Crystals of space group R-3m and their elastic constant C13 and elastic constant C12

This table collects calculated elastic constant C13 and elastic constant C12 for 14 crystals of space group R-3m, obtained with PET-MAD-S 1.6 as implemented in UPET. From the formula alone follows the mean atomic mass, so this column is not a calculated result.

```
crystal	mean atomic mass (u)	C13 (GPa)	C12 (GPa)
AlRuN2	39.02	212.07	271.6
Nb4WSi5	69.59	131.62	92.4
TiTaSi2	71.25	124.33	79.3
ZnPb3S4	101.90	50.71	72.7
HgCN2	60.15	73.88	70.5
ZnPb3Se4	125.36	42.97	61.4
MgAl7	26.65	48.95	53.5
NaInH4	23.64	23.90	40.1
MgIn	69.56	38.21	28.0
Y4Te2Se	98.54	46.94	27.7
Ga2SbBr	85.28	18.81	26.6
Na4AsF	30.98	7.64	19.1
Na2HCl	20.61	10.84	16.4
Ca4Li2CdHg	60.90	11.67	15.3
```

At 212.07 GPa, the elastic constant C13 of AlRuN2 is the highest in the table, while Na4AsF has the lowest, 7.64 GPa. Where the elastic constant C13 is higher, the elastic constant C12 is in most cases higher too.

For Y4Te2Se and NaInH4, the tendency is reversed. Although Y4Te2Se has the higher elastic constant C13 (46.94 GPa against 23.90 GPa), its elastic constant C12 of 27.7 GPa is lower than that of NaInH4, 40.1 GPa. A further exception is found for Ca4Li2CdHg and Na4AsF: Ca4Li2CdHg has the higher elastic constant C13 (11.67 GPa against 7.64 GPa), yet its elastic constant C12 is lower, at 15.3 GPa compared with 19.1 GPa for Na4AsF. Taking only the 3 crystals that contain sodium, the mean elastic constant C13 comes to 14.13 GPa. The remaining crystals give 72.74 GPa.